# Lattice parameter a, density and band gap across crystals with the wurtzite structure

For 11 crystals with the wurtzite structure, we calculated the lattice parameter a, density and band gap with LAK in VASP 6.6.1, and the results are gathered in the table below. The mean atomic mass follows from the formula and does not depend on the calculations.

```
crystal  a (Å)  density (g/cm³)  band gap (eV)  mean atomic mass (u)
CdO       3.69            6.222            0.3                 64.20
InC       3.65            5.950            0.0                 63.42
InSb      4.73            5.218            0.0                118.29
GeSn      4.41            5.182            0.0                 95.67
AlSb      4.42            4.012            1.4                 74.37
ZnS       3.85            3.971            3.1                 48.72
SiGe      3.95            3.805            1.1                 50.36
AlAs      4.04            3.592            2.4                 50.95
AlN       3.11            3.248            5.4                 20.49
MgSe      4.23            3.229            3.7                 51.64
AlP       3.88            2.317            2.7                 28.98
```

For the lattice parameter a, the two extremes are InSb, at 4.73 Å, and AlN, at 3.11 Å. There is a general tendency for the mean atomic mass to be higher in crystals whose lattice parameter a is larger. An exception appears with SiGe and CdO. The mean atomic mass of SiGe is lower (50.36 u, against 64.20 u for CdO), even though SiGe has the larger lattice parameter a (3.95 Å, against 3.69 Å). For AlN 3.11 Å, AlP 3.88 Å, AlAs 4.04 Å, AlSb 4.42 Å, which differ only in one element from the same group, the lattice parameter a increases from each crystal to the next.